## Crystals of four elements: volume per atom, shear modulus, band gap and minimum optical phonon frequency

Calculations with PBE+D3(BJ) in CP2K give the volume per atom, shear modulus, band gap and minimum optical phonon frequency of the 15 crystals of four elements shown in the table.

| crystal | volume per atom (Å³) | shear modulus (GPa) | band gap (eV) | min. optical phonon at Γ (cm⁻¹) |
|---|---|---|---|---|
| RbSrIBr2 (P4/mmm) | 44.639 | 8 | 3.74 | -37 |
| Cd3HgSe2S2 (Pmm2) | 27.124 | 14 | 0.31 | 24 |
| Cd4TeSeS2 (Pm) | 28.330 | 13 | 0.26 | 25 |
| RbGeIBr2 (P4/mmm) | 35.380 | 13 | 0.23 | -61 |
| Cd2HgSeS2 (P3m1) | 26.879 | 14 | 0.18 | 24 |
| RbSnIBr2 (P4/mmm) | 41.643 | 9 | 0.15 | -31 |
| CdSnTeSe (Pmm2) | 28.192 | 20 | 0.00 | 41 |
| GaInSbP (R3m) | 27.540 | 30 | 0.00 | -28 |
| Ga4SbPN2 (I-42m) | 17.377 | 35 | 0.00 | 96 |
| SrGe2PbO6 (P4/mmm) | 11.680 | 113 | 0.00 | 56 |
| CdSnBiP (R3m) | 31.248 | 12 | 0.00 | 35 |
| Ga2In2Sb3As (R3m) | 30.613 | 22 | 0.00 | 31 |
| Ga2In2Bi3As (R3m) | 33.088 | 15 | 0.00 | 25 |
| BiSbTe2Se (P2/m) | 31.160 | 24 | 0.00 | 46 |
| AlBSbN (R3m) | 14.492 | 61 | 0.00 | 85 |

A higher shear modulus mostly goes with a smaller volume per atom in this table. An exception: BiSbTe2Se has a higher shear modulus than Cd3HgSe2S2 (24 GPa and 14 GPa), but the volume per atom of BiSbTe2Se, 31.160 Å³, is larger than that of Cd3HgSe2S2, 27.124 Å³. The shear modulus is highest for SrGe2PbO6 and lowest for RbSrIBr2, at 113 GPa and 8 GPa respectively. Negative entries in the phonon table are to be read as imaginary frequencies. An imaginary frequency indicates that the structure, as given, is not stable.